Summary of computed substitution energy, change in volume per atom and distance to the site's neighbours for point defects in crystals that contain titanium

Listed below are the substitution energy, change in volume per atom and distance to the site's neighbours of 11 point defects in crystals that contain titanium, each computed at the PBEsol level with the unnamed plane-wave code.

```
crystal      crystal structure                                                             defect  substitution energy (eV)  change in volume (%)  mean distance to neighbours (Å)
Ti2BrN                   P-6m2  F-doped, −1% biaxial strain in the (0001) plane, cell of 36 atoms                     0.014                   0.6                            2.316
Zr3TiPt4Si4                 Pm                                         Pd-doped, cell of 24 atoms                     0.415                   0.0                            2.797
TiNbAl2Ru4                R-3m                                         Ge-doped, cell of 32 atoms                     0.111                   0.0                            2.628
HfTi2VO8                  Cmm2                                         Bi-doped, cell of 24 atoms                     5.609                  10.4                            2.286
Ti6SiGe2                 P-62m                                         Sb-doped, cell of 54 atoms                     1.403                   1.1                            2.672
TiO2                      Pnma                                         Nb-doped, cell of 24 atoms                     1.694                   2.7                            1.923
ZrTiO4                  Pmc2_1                                          P-doped, cell of 24 atoms                     6.505                  -2.3                            2.667
TiTaCN                     R3m                                         Bi-doped, cell of 28 atoms                     7.337                   3.7                            2.340
ZrTiCoSi2                I-4m2                                         Hf-doped, cell of 25 atoms                     0.322                  -0.2                            3.065
TiCr2              cubic Laves                                         Mo-doped, cell of 24 atoms                     0.345                   1.7                            2.466
La2Ti2O7                 Fd-3m                                         Nb-doped, cell of 44 atoms                     1.589                   1.0                            1.998
```

With 10.4 %, Bi-doped HfTi2VO8 showed the largest change in volume per atom of all entries. At the other end, the change in volume per atom of P-doped ZrTiO4 was -2.3 %. The change in volume per atom tended to be smaller where the distance to the site's neighbours was larger, with some exceptions. An exception was Bi-doped TiTaCN, whose distance to the site's neighbours of 2.340 Å exceeded the 1.998 Å of Nb-doped La2Ti2O7, while its change in volume per atom of 3.7 % was larger than the 1.0 % of Nb-doped La2Ti2O7. Pd-doped Zr3TiPt4Si4 and P-doped ZrTiO4 were also an exception: Pd-doped Zr3TiPt4Si4 had the larger distance to the site's neighbours (2.797 Å against 2.667 Å), yet its change in volume per atom was larger than that of P-doped ZrTiO4 (0.0 % against -2.3 %). With 2.316 Å and 2.286 Å, F-doped Ti2BrN and Bi-doped HfTi2VO8 hardly differed in distance to the site's neighbours. Their change in volume per atom, however, was 0.6 % and 10.4 %.

All defects were neutral, and their energies refer to atoms exchanged with the pure elements.